# Calculated density of states near the Fermi level, surface energy, mean nearest-neighbour distance and band gap for films with (11-20) faces

Below are the density of states near the Fermi level, surface energy, mean nearest-neighbour distance and band gap of 10 films with (11-20) faces. All values were calculated with PBEsol using Quantum ESPRESSO 7.5.

\begin{tabular}{lrrrrrr}
\hline
crystal & crystal structure & film & DOS within 0.2 eV of the Fermi level (states/eV per atom) & surface energy (J/m²) & mean nearest-neighbour distance (Å) & band gap (eV) \\
\hline
TaW2C3(11-20) & P-6m2 & 5.9 Å & 0.58 & 3.7 & 2.08 & 0.0 \\
ScTaN2(11-20) & P6\_3/mmc & 7.6 Å & 0.38 & 3.2 & 2.09 & 0.0 \\
Ta2GaC(11-20) & P6\_3/mmc & 6.2 Å & 0.57 & 2.9 & 2.24 & 0.0 \\
WMo3N4(11-20) & P-6m2 & 7.1 Å & 0.59 & 2.8 & 2.08 & 0.0 \\
Zr2HfNbN4(11-20) & P-6m2 & 6.2 Å & 0.54 & 2.7 & 2.11 & 0.0 \\
Ti2AlN(11-20) & P6\_3/mmc & 4.4 Å & 0.60 & 2.4 & 2.16 & 0.0 \\
CoNiSi4(11-20) & R-3m & 5.7 Å & 0.57 & 1.9 & 2.29 & 0.0 \\
NiS(11-20) & R3m & 4.7 Å & 0.73 & 0.9 & 2.19 & 0.0 \\
InAg(11-20) & WC type & 11.1 Å & 0.38 & 0.6 & 2.81 & 0.0 \\
In2Bi(11-20) & P6\_3/mmc & 5.4 Å & 0.40 & 0.4 & 3.17 & 0.0 \\
\hline
\end{tabular}

The highest surface energy in the table belongs to TaW2C3(11-20) (3.7 J/m²), the lowest to In2Bi(11-20) (0.4 J/m²). As a rule, a larger mean nearest-neighbour distance goes with a lower surface energy in this table, though not in every case.

Against the tendency, Ta2GaC(11-20) has a larger mean nearest-neighbour distance than Zr2HfNbN4(11-20) (2.24 Å against 2.11 Å) and still a surface energy that is higher, 2.9 J/m² against 2.7 J/m². The 3 crystals that contain tantalum have a mean surface energy of 3.3 J/m², the others one of 1.7 J/m². The mean nearest-neighbour distance of Ti2AlN(11-20) is 2.16 Å, close to the 2.19 Å of NiS(11-20), yet the surface energy is 2.4 J/m² against 0.9 J/m².